### Calculated longitudinal speed of sound, density and bulk modulus of crystals of three elements

The table below holds 8 crystals of three elements. Its columns give the longitudinal speed of sound, density and bulk modulus. The values come from calculations with PBE in the unnamed code.

```
crystal   structure  longitudinal speed of sound (km/s)  density (g/cm³)  bulk modulus (GPa)
Sn2AsP       P4/mmm                                4.34             6.14                  68
Sn4Se5S3         Cm                                3.50             4.99                  33
NiRuSi2        P2_1                                6.80             7.28                 210
TiTaC2       P4/mmm                                7.71             9.78                 291
ScAlN2         R-3m                               10.01             4.16                 219
LaAl3Pt        I4mm                                4.74             6.68                  92
La2MgIn9      P-3m1                                3.35             6.84                  45
ZnHg2S3        Imm2                                3.60             6.38                  56
```

The highest longitudinal speed of sound in the table is that of ScAlN2. The lowest is that of La2MgIn9. Crystals with a higher longitudinal speed of sound mostly have a higher bulk modulus as well. This is a tendency, not a strict rule. One exception is Sn4Se5S3 against La2MgIn9. Sn4Se5S3 has the higher longitudinal speed of sound (3.50 km/s against 3.35 km/s). Yet its bulk modulus is lower: 33 GPa against 45 GPa.